### Calculated distance to the site's neighbours, maximum gap near the Fermi level and change in volume per atom for point defects in crystals that contain sulfur

Below are the distance to the site's neighbours, maximum gap near the Fermi level and change in volume per atom of 10 point defects in crystals that contain sulfur. Every value was computed with PBE+D3(BJ) using VASP 6.6.1.

```
crystal      crystal structure                                                                defect  mean distance to neighbours (Å)  max. gap near the Fermi level (eV)  change in volume (%)
Sb2S3                     R-3m                                             I-doped, cell of 35 atoms                             3.14                               0.356                   4.3
SbSBr                     Pnma                                                                25% Pb                             2.95                               1.605                   1.7
MgAl2Se2S2                R-3m                       25% I, −2.4% biaxial strain in the (0001) plane                             2.82                               1.168                   1.1
WSeS                     P-6m2                                            Sb-doped, cell of 24 atoms                             2.73                               0.688                   1.8
W2TeS3                    P3m1                                            Br-doped, cell of 24 atoms                             2.65                               0.329                   1.2
GaInS2                   P-6m2                                                              12.5% Cd                             2.57                               0.694                  −1.1
W4Se5S3                   P3m1                                                              6.67% Cl                             2.49                               0.300                  −0.7
WS2                   P6_3/mmc  Mo-doped, +2.4% biaxial strain in the (0001) plane, cell of 24 atoms                             2.42                               0.711                  −0.1
W2SeS3                    P3m1                                                               8.33% V                             2.41                               0.603                  −0.8
Ga4In2Se3S3                 Cm                                                              12.5% Si                             2.34                               0.582                  −0.2
```

On the whole, crystals with a larger distance to the site's neighbours also have a larger change in volume per atom, though the trend is not strict. This does not hold for GaInS2 with 12.5% Cd and Ga4In2Se3S3 with 12.5% Si. The distance to the site's neighbours of GaInS2 with 12.5% Cd is larger (2.57 Å against 2.34 Å), but its change in volume per atom of −1.1 % is smaller than the −0.2 % of Ga4In2Se3S3 with 12.5% Si.